The values below are transverse speed of sound, density and elastic constant C33 of 8 crystals that contain tellurium, computed with PET-OMAD-S as implemented in UPET. Mean atomic masses are taken from the formulas, while all other values are calculated.

| crystal | transverse speed of sound (km/s) | mean atomic mass (u) | density (g/cm³) | C33 (GPa) |
|---|---|---|---|---|
| Cd2TeS (R-3m) | 1.83 | 96.1 | 6.867 | 91.0 |
| Cd2TeS (P3m1) | 1.48 | 96.1 | 5.455 | 80.1 |
| Sn2TeS (R-3m) | 2.00 | 99.3 | 6.074 | 70.3 |
| AgSbTe2 (R-3m) | 1.70 | 121.2 | 7.461 | 67.2 |
| TlCuTe2 (I-42d) | 1.48 | 130.8 | 7.057 | 57.3 |
| HgCdTe2 (P6_3mc) | 1.22 | 142.1 | 6.848 | 61.5 |
| Pb2TeS (R-3m) | 1.69 | 143.5 | 8.098 | 63.8 |
| PtTe2 (CdI2 type) | 1.53 | 150.1 | 10.189 | 51.8 |

The highest elastic constant C33 in the table belongs to Cd2TeS (R-3m) (91.0 GPa), the lowest to PtTe2 (51.8 GPa). Crystals with a higher elastic constant C33 mostly have a lower mean atomic mass, though not without exception. Compare Pb2TeS and TlCuTe2: the elastic constant C33 is 63.8 GPa for Pb2TeS and 57.3 GPa for TlCuTe2, yet the mean atomic mass of Pb2TeS, 143.5 u, is higher than that of TlCuTe2, 130.8 u.